**A table of crystals that contain magnesium and their minimum optical phonon frequency and elastic constant C12**

Here we look at 10 crystals that contain magnesium. For each one, the table gives the minimum optical phonon frequency and elastic constant C12, calculated with PET-OMAD-S using UPET.

```
crystal       structure  min. optical phonon at Γ (cm⁻¹)  C12 (GPa)
MgCdSe2            R-3m                            72.78         41
Mg2AsI             P3m1                            44.04         30
MgHgTe2           I-42d                            12.74         35
MgAgSn     half-Heusler                           138.30         52
MgPb2SeS2          P3m1                            47.69         33
Mg2HgAsP           P3m1                            90.26         58
Mg3As2            P-3m1                           108.68         45
Li3MgCd4          P-4m2                            37.38          3
Mg4TeSeS2           R3m                            30.83         38
LiMgAgSn          F-43m                           111.86         55
```

The highest minimum optical phonon frequency belongs to MgAgSn (138.30 cm⁻¹), and the lowest to MgHgTe2 (12.74 cm⁻¹). There is a tendency here: a higher elastic constant C12 usually goes along with a higher minimum optical phonon frequency. The trend is not followed by MgHgTe2 and Mg2AsI. The elastic constant C12 of MgHgTe2 is higher (35 GPa, against 30 GPa for Mg2AsI), while the minimum optical phonon frequency of MgHgTe2, at 12.74 cm⁻¹, is lower than the 44.04 cm⁻¹ of Mg2AsI. A further exception shows up when we compare Mg2HgAsP with MgAgSn. Even though Mg2HgAsP has the higher elastic constant C12 of the two (58 GPa versus 52 GPa), the minimum optical phonon frequency of Mg2HgAsP is lower, with 90.26 cm⁻¹ while MgAgSn reaches 138.30 cm⁻¹.